## Computed formation energy, mean nearest-neighbour distance and density of states near the Fermi level for crystals that contain vanadium

In a series of GPAW 26.7.0 calculations with PBEsol, the formation energy, mean nearest-neighbour distance and density of states near the Fermi level were determined for 12 crystals that contain vanadium, and the table summarizes the outcome. The mean atomic mass is included for comparison. It follows from the formula and is not an outcome of the calculations.

| crystal | structure | formation energy (eV/atom) | mean nearest-neighbour distance (Å) | DOS within 0.2 eV of the Fermi level (states/eV per atom) | mean atomic mass (u) |
|---|---|---|---|---|---|
| VPbO2 | R-3m | -1.594 | 2.142 | 0.998 | 73 |
| V3ZnCu3Pd | P4mm | -0.046 | 2.563 | 0.663 | 64 |
| VTeF2 | P4/mmm | -1.736 | 2.092 | 0.810 | 54 |
| ZrV2SnH2 | Pmm2 | -0.192 | 2.028 | 0.537 | 52 |
| KVTe2 | R3m | -0.549 | 2.925 | 0.979 | 86 |
| VZn3 | Cu3Au type | -0.071 | 2.660 | 0.472 | 62 |
| Ti2TaVC4 | C2/m | -0.761 | 2.128 | 0.368 | 47 |
| VCu2Ge | P4/mmm | -0.105 | 2.543 | 0.536 | 63 |
| Zr2TaVSi4 | Pmmm | -0.439 | 2.590 | 0.493 | 66 |
| VWSi3Ge | Amm2 | -0.386 | 2.580 | 0.337 | 65 |
| ZrVCo4Si4 | C2/m | -0.629 | 2.313 | 0.593 | 49 |
| HfNbV2N4 | P-6m2 | -1.301 | 2.110 | 0.283 | 54 |

The mean nearest-neighbour distance and the mean atomic mass broadly rise together: crystals whose mean nearest-neighbour distance is larger usually also have a higher mean atomic mass. One pair that departs from this trend is VZn3 and VPbO2. Although the mean nearest-neighbour distance of VZn3 is larger (2.660 Å compared with 2.142 Å), its mean atomic mass of 62 u is lower than the 73 u found for VPbO2. The comparison of VPbO2 with HfNbV2N4 shows that a similar mean nearest-neighbour distance (2.142 Å and 2.110 Å) can go along with a distinctly different mean atomic mass (73 u and 54 u).